**Density of states near the Fermi level, work function and mean nearest-neighbour distance for a set of films that contain tin**

Below are the density of states near the Fermi level, work function and mean nearest-neighbour distance of 8 films that contain tin. All values were calculated with r2SCAN, using VASP.

\begin{tabular}{lrrrrr}
\hline
crystal & crystal structure & film & DOS within 0.2 eV of the Fermi level (states/eV per atom) & work function (eV) & mean nearest-neighbour distance (Å) \\
\hline
Ni3Sn(111) & Cu3Au type & 8.5 Å & 1.249 & 4.7 & 2.53 \\
Ag2Pd3Sn(010) & C2/m & 4.2 Å & 0.502 & 4.6 & 2.74 \\
PtSn4(110) & Ccce & 5.6 Å & 0.382 & 4.5 & 2.68 \\
NiAg2Sn(100) & P4/nmm & 6.3 Å & 0.595 & 4.5 & 2.65 \\
PdSn(100) & Pnma & 9.1 Å & 0.373 & 4.4 & 2.68 \\
PdSn4(110) & Ccce & 8.4 Å & 0.390 & 4.3 & 2.71 \\
Ge2Sn3(100) & P4/mbm & 12.0 Å & 0.380 & 4.2 & 2.89 \\
BaAu2Sn2(100) & P4/nmm & 9.5 Å & 0.518 & 3.7 & 2.90 \\
\hline
\end{tabular}

- Highest value of mean nearest-neighbour distance: BaAu2Sn2(100), 2.90 Å. Lowest value: Ni3Sn(111), 2.53 Å.
- A larger work function generally goes with a smaller mean nearest-neighbour distance.
- Compare Ag2Pd3Sn(010) with PdSn(100): the work function is 4.6 eV and 4.4 eV, so Ag2Pd3Sn(010) has the larger work function. The mean nearest-neighbour distance of Ag2Pd3Sn(010) (2.74 Å) is nevertheless larger than that of PdSn(100) (2.68 Å).